**Computed volume per atom and elastic constant C33 for crystals of space group P-6m2**

This memo covers 8 crystals of space group P-6m2. Their volume per atom and elastic constant C33 come from PW91 calculations run in SIESTA and are given in the table that follows.

| crystal | volume per atom (Å³) | C33 (GPa) |
|---|---|---|
| ScV2BrN2 | 13.2 | 374.1 |
| MgCdAsCl | 26.5 | 106.5 |
| NbMoN2 | 10.5 | 591.1 |
| ZnCdAsCl | 25.8 | 106.5 |
| Na3BrCl2 | 24.5 | 56.2 |
| K10IN3 | 36.9 | 29.7 |
| Ge2PbC | 22.3 | 127.0 |
| TaInO2 | 14.4 | 210.5 |

The elastic constant C33 spans a range from 29.7 GPa for K10IN3 up to 591.1 GPa for NbMoN2. The table shows an inverse tendency between elastic constant C33 and volume per atom. A higher elastic constant C33 mostly comes with a smaller volume per atom. When MgCdAsCl and Na3BrCl2 are compared, the tendency is reversed: MgCdAsCl has the higher elastic constant C33, 106.5 GPa against 56.2 GPa, yet its volume per atom is larger, 26.5 Å³ against 24.5 Å³. Splitting the table by whether the crystals contain nitrogen gives a mean elastic constant C33 of 331.6 GPa for those 3 crystals and 121.3 GPa for the rest.